**Results for crystals of three elements: density, formation energy and mean nearest-neighbour distance**

I have now computed density, formation energy and mean nearest-neighbour distance for 17 crystals of three elements with SevenNet-0, running SevenNet, and the results are collected in the following table. The mean atomic mass in the table is not a calculated result. It follows directly from the formula of each crystal.

| crystal | structure | density (g/cm³) | formation energy (eV/atom) | mean nearest-neighbour distance (Å) | mean atomic mass (u) |
|---|---|---|---|---|---|
| LuAuSn | P6_3mc | 11.61 | -0.7727 | 2.8573 | 163.5 |
| InNiAu | P6_3/mmc | 12.46 | -0.0840 | 2.6694 | 123.5 |
| SiGe4Pb3 | P3m1 | 6.97 | 0.1685 | 2.6567 | 117.5 |
| Sn3Te2Se | P-3m1 | 6.14 | -0.3621 | 3.1229 | 115.1 |
| Hf3SnO8 | Immm | 8.52 | -3.0914 | 2.0937 | 65.2 |
| Al4Sb3P | Amm2 | 3.81 | -0.2447 | 2.5281 | 63.0 |
| PbTiO3 | cubic perovskite | 8.03 | -2.3240 | 2.1505 | 60.6 |
| Ni3PtSi4 | Pm | 7.72 | -0.5529 | 2.3277 | 60.4 |
| HfSnO4 | P4/mmm | 8.90 | -2.4511 | 2.2168 | 60.2 |
| Fe2Co3Ni3 | P-4m2 | 8.68 | -0.0150 | 2.4975 | 58.1 |
| Zr2CN | R-3m | 6.79 | -1.3441 | 2.3308 | 52.1 |
| SrSnO3 | Imma | 6.12 | -2.2596 | 2.1722 | 50.9 |
| Al4CoNi3 | Im-3m | 5.96 | -0.6596 | 2.4937 | 42.9 |
| Mg6As3P | R-3m | 2.83 | -0.5135 | 2.6380 | 40.2 |
| Al8NiCu3 | C2 | 4.38 | -0.2637 | 2.4908 | 38.8 |
| GaCuF4 | R-3m | 5.12 | -1.8397 | 2.0612 | 34.9 |
| NaClO4 | Cmcm | 2.39 | -0.6034 | 1.6260 | 20.4 |

On the whole, a higher formation energy is mostly found in the crystals whose mean nearest-neighbour distance is larger. The trend does not hold for LuAuSn and Al8NiCu3. Although the mean nearest-neighbour distance of LuAuSn is larger (2.8573 Å compared with 2.4908 Å), its formation energy of -0.7727 eV/atom is lower than the -0.2637 eV/atom of Al8NiCu3. Among the crystals that contain oxygen, 5 in all, the formation energy averages -2.1459 eV/atom, against -0.5403 eV/atom for the others.